# The gap between filled and empty levels and defect formation energy of point defects in crystals that contain zinc

Using the unnamed code with PBE, the gap between filled and empty levels and defect formation energy were calculated for each of 9 point defects in crystals that contain zinc, and the table records the results.

| crystal | crystal structure | defect | gap between filled and empty levels (eV) | defect formation energy (eV) |
|---|---|---|---|---|
| Zn2In2CdO6 | R3m | In-on-Cd antisite, cell of 44 atoms | 0.000 | -0.8 |
| MgZn3O4 | P3m1 | Zn interstitial, cell of 33 atoms | 0.195 | 3.7 |
| MgZn2S3 | R3m | Zn vacancy (site 1 of 4), cell of 35 atoms | 0.000 | 4.4 |
| ZnCdTe2 | R3m | Cd-on-Te antisite (next to 1 Cd and 3 Zn), cell of 28 atoms | 0.000 | 3.1 |
| MgZnSi2N4 | P2_1 | Si-on-N antisite (site 2 of 4), cell of 32 atoms | 0.172 | 6.1 |
| Zn3CdO4 | Cm | O vacancy (site 5 of 8), cell of 31 atoms | 0.477 | 3.7 |
| MgZnO2 | P-4m2 | Mg vacancy, cell of 31 atoms | 0.000 | 8.0 |
| ZnRh2O4 | spinel | Rh vacancy, cell of 55 atoms | 0.017 | 0.8 |
| MgZn3Cd2O6 | Cm | Cd vacancy (site 2 of 2), cell of 35 atoms | 0.000 | 4.5 |

Sorting the crystals by gap between filled and empty levels left their defect formation energy values in no recognisable order. We split the table into the 5 crystals that contain magnesium and the others. The mean defect formation energy was 5.3 eV for the first group and 1.7 eV for the second.